Calculations with PBE in FLEUR give the Fermi velocity and density of states near the Fermi level of 15 crystals with the fcc structure. The table collects the results. A prior relaxation with PBEsol provided the crystal structures.

| crystal | mean Fermi velocity (×10⁵ m/s) | DOS within 0.2 eV of the Fermi level (states/eV per atom) |
|---|---|---|
| Cu | 10.9 | 0.3 |
| Ru | 7.0 | 1.0 |
| Mn | 4.1 | 1.4 |
| Hf | 4.8 | 1.4 |
| Tl | 11.7 | 0.5 |
| Cd | 15.0 | 0.3 |
| K | 8.0 | 0.8 |
| Rb | 7.2 | 0.9 |
| Sn | 15.1 | 0.5 |
| Ta | 5.7 | 1.2 |
| Y | 3.7 | 1.5 |
| Tc | 6.9 | 1.1 |
| Zn | 13.8 | 0.3 |
| Re | 7.3 | 0.8 |
| Cs | 5.5 | 1.2 |

On the whole, the Fermi velocity is lower where the density of states near the Fermi level is higher. This is a tendency, not a law. Compare Sn and Cu. The density of states near the Fermi level of Sn is higher, at 0.5 states/eV per atom against 0.3 states/eV per atom. Yet its Fermi velocity is higher: 15.1 ×10⁵ m/s against 10.9 ×10⁵ m/s.